The following table gives the density of states near the Fermi level and net spin moment per atom of 7 crystals that contain bismuth, as calculated in FLEUR with PBEsol. Before these calculations, the structures were relaxed with r2SCAN. The mean atomic mass in the table is not a result of the calculations. It follows directly from the formula.

| crystal | mean atomic mass (u) | DOS within 0.2 eV of the Fermi level (states/eV per atom) | net moment per atom (μB) |
|---|---|---|---|
| Sr2FeBiO6 (Fm-3m) | 53.61 | 0.177 | 0.439 |
| MnPtBi (P4_2/mmc) | 153.00 | 0.506 | 1.488 |
| Cr3NiBi4 (P-3m1) | 131.33 | 0.510 | 1.314 |
| BiFeO3 (cubic perovskite) | 62.56 | 0.516 | 0.599 |
| MnBi (NiAs type) | 131.96 | 0.547 | 1.815 |
| BiFeO3 (R3c) | 62.56 | 0.653 | 0.913 |
| RuBiO3 (cubic perovskite) | 71.61 | 0.746 | 0.192 |

The net spin moment per atom and the mean atomic mass mostly move in the same direction. A crystal with a larger net spin moment per atom usually also has a higher mean atomic mass. Compare BiFeO3 (cubic perovskite) and RuBiO3: the net spin moment per atom is larger for BiFeO3 (cubic perovskite) (0.599 μB as opposed to 0.192 μB), yet the mean atomic mass of BiFeO3 (cubic perovskite) is lower, at 62.56 u against 71.61 u. The largest net spin moment per atom in the table belongs to MnBi (1.815 μB), and the smallest belongs to RuBiO3 (0.192 μB).